# Crystals that contain carbon: calculated volume per atom, minimum optical phonon frequency and bulk modulus

For 10 crystals that contain carbon, volume per atom, minimum optical phonon frequency and bulk modulus were computed using SevenNet-0 in SevenNet, and the results are collected below.

| crystal | structure | volume per atom (Å³) | min. optical phonon at Γ (cm⁻¹) | bulk modulus (GPa) |
|---|---|---|---|---|
| HfTa5C6 | C2/m | 11.4 | 74 | 307.1 |
| Hf2TiCN2 | P-3m1 | 11.3 | 101 | 306.4 |
| Ta2CrC3 | Immm | 10.6 | 83 | 295.8 |
| Ti3Ta4C7 | Cm | 10.8 | 84 | 279.9 |
| TiMoC | P3m1 | 12.8 | 210 | 202.5 |
| TiMoC | I-4m2 | 12.8 | 132 | 198.4 |
| ZrTa5Si3C3 | Cm | 14.4 | 72 | 194.8 |
| TiSiC2 | Cm | 11.7 | 113 | 192.1 |
| Sc3NiBC3 | Cm | 11.6 | 125 | 147.6 |
| Zr4AlGaC2 | P-6m2 | 17.5 | 49 | 119.5 |

Between Ta2CrC3 (10.6 Å³) and Zr4AlGaC2 (17.5 Å³) lies the whole spread of volume per atom in this table. The bulk modulus mostly runs against the volume per atom here, with some exceptions. Not every pair fits. TiMoC (P3m1) has 12.8 Å³ for the volume per atom and Sc3NiBC3 has 11.6 Å³, but the bulk modulus of TiMoC (P3m1) (202.5 GPa) is higher than that of Sc3NiBC3 (147.6 GPa). The volume per atom hardly separates HfTa5C6 (11.4 Å³) from Sc3NiBC3 (11.6 Å³), yet the bulk modulus does: 307.1 GPa against 147.6 GPa. Some of these crystals exist only on paper. Calculations like these cannot say which ones can be made.